On the Poisson's ratio, bulk modulus, density and shear modulus of crystals that contain cobalt

This table holds calculated Poisson's ratio, bulk modulus, density and shear modulus for 8 crystals that contain cobalt, obtained with PBEsol in VASP.

```
crystal            Poisson's ratio  bulk modulus (GPa)  density (g/cm³)  shear modulus (GPa)
TaCoIrRu (Pmmm)             0.2770               311.0           16.289                162.9
Li3In2CoO6 (C2/m)           0.2883               113.0            5.622                 55.7
CoSi (C2/m)                 0.2920               232.1            6.815                112.1
Co3Ni (P4/mmm)              0.2967               238.1            9.437                112.0
TiCo2Sn (Heusler)           0.3043               185.3            8.731                 83.4
Co3NiSi8 (Pm-3m)            0.3181               189.6            5.066                 78.5
ZnCoRuGe (F-43m)            0.3284               218.0           10.021                 84.5
Co2AgW (P4/mmm)             0.3944               251.2           13.292                 57.1
```

Where the density was higher, the bulk modulus was usually higher too. This did not hold for Li3In2CoO6 and Co3NiSi8. Li3In2CoO6 had a higher density (5.622 g/cm³, against 5.066 g/cm³ for Co3NiSi8), and yet its bulk modulus was lower: 113.0 GPa against 189.6 GPa. TaCoIrRu had the highest density, 16.289 g/cm³, and Co3NiSi8 the lowest, 5.066 g/cm³.